**Surface energy and minimum direct gap of films with (001) faces**

Here are 11 films with (001) faces. The surface energy and minimum direct gap in each row come from r2SCAN calculations run in the unnamed plane-wave code.

```
crystal      crystal structure    film  surface energy (J/m²)  minimum direct gap (eV)
CdO(001)             rock salt   9.4 Å                  0.769                    1.668
TiO2(001)             I4_1/amd  19.4 Å                  1.288                    2.115
RbCl(001)            rock salt  10.0 Å                  0.131                    5.484
HfSe2(001)              P2_1/c   6.6 Å                  0.355                    1.743
HfO2(001)               rutile   6.4 Å                  1.772                    4.862
LiBr(001)            rock salt  16.5 Å                  0.155                    5.769
TaInO4(001)               P2/c  10.3 Å                  1.526                    3.335
PbS(001)             rock salt  12.0 Å                  0.174                    1.789
YSc2N3(001)               Cmcm  11.7 Å                  1.134                    0.535
MgSiO3(001)               C2/m  16.7 Å                  1.694                    3.481
ZrHfO4(001)            P-42_1m   6.4 Å                  1.679                    4.588
```

The minimum direct gap ranges from 0.535 eV for YSc2N3(001) up to 5.769 eV for LiBr(001). No clear link between the minimum direct gap and the surface energy shows up in these rows.